The table lists the elastic constant C11, elastic constant C12 and band gap of 11 crystals of space group R3m that contain sulfur, calculated with PBE in VASP. The mean atomic mass is not a calculated result but follows directly from the chemical formula.

```
crystal    mean atomic mass (u)  C11 (GPa)  C12 (GPa)  band gap (eV)
NaCu3SO                      44       41.9         32            1.9
KNbS3                        46       77.8         34            0.5
Ga2CS                        46      202.1         53            0.9
ScAgS2                       54      100.2         40            1.2
Zn4CdSeS4                    58       97.6         46            0.7
ZnCd3SeS3                    72       86.0         41            1.0
MgHgS2                       72       82.9         42            0.7
AgSbS2                       73       74.3         35            0.4
NaBiSeS                      86       78.3         24            1.3
Cd5Se4S                      91       71.7         36            0.5
ZnHgTeS                     106       75.7         32            0.0
```

The elastic constant C11 ranges from 41.9 GPa for NaCu3SO to 202.1 GPa for Ga2CS. Crystals with a higher elastic constant C12 tend to have a higher elastic constant C11 as well. An exception to this tendency is Cd5Se4S: its elastic constant C12 is higher than that of NaBiSeS (36 GPa against 24 GPa), yet its elastic constant C11 is lower (71.7 GPa against 78.3 GPa).